**Table of band gaps for crystals that contain indium**

For 8 crystals that contain indium, the band gaps were calculated with HSE06@PBE using GPAW, and the results are collected below. Each crystal structure had first been relaxed with PBE, and these calculations build on that. The mean atomic mass needs no calculation, since the formula alone fixes it.

| crystal | structure | band gap (eV) | mean atomic mass (u) |
|---|---|---|---|
| Rb2InAgCl6 | Fm-3m | 2.31 | 60.63 |
| GaInCdO4 | Imma | 2.45 | 51.56 |
| In2Tl2IBr2Cl | P4mm | 2.11 | 120.07 |
| In2S3 | Cc | 1.94 | 65.16 |
| Zn2AlGaIn2O8 | C2/m | 3.23 | 41.79 |
| In2O3 | P6/mmm | 1.89 | 55.53 |
| GaInO3 | R3c | 3.00 | 46.51 |
| Ga2In4AsP5 | Pm | 1.00 | 69.04 |

Of all the crystals listed, Zn2AlGaIn2O8 comes out with the largest band gap (3.23 eV), while Ga2In4AsP5 has the smallest (1.00 eV). As a rule, the mean atomic mass goes down as the band gap goes up, though not in every case. It does not hold for In2Tl2IBr2Cl and In2O3. Here the crystal with the larger band gap, In2Tl2IBr2Cl (2.11 eV against 1.89 eV), is also the one whose mean atomic mass is higher (120.07 u against 55.53 u). For the 4 crystals that contain oxygen, the mean band gap is 2.64 eV, while the other crystals average 1.84 eV.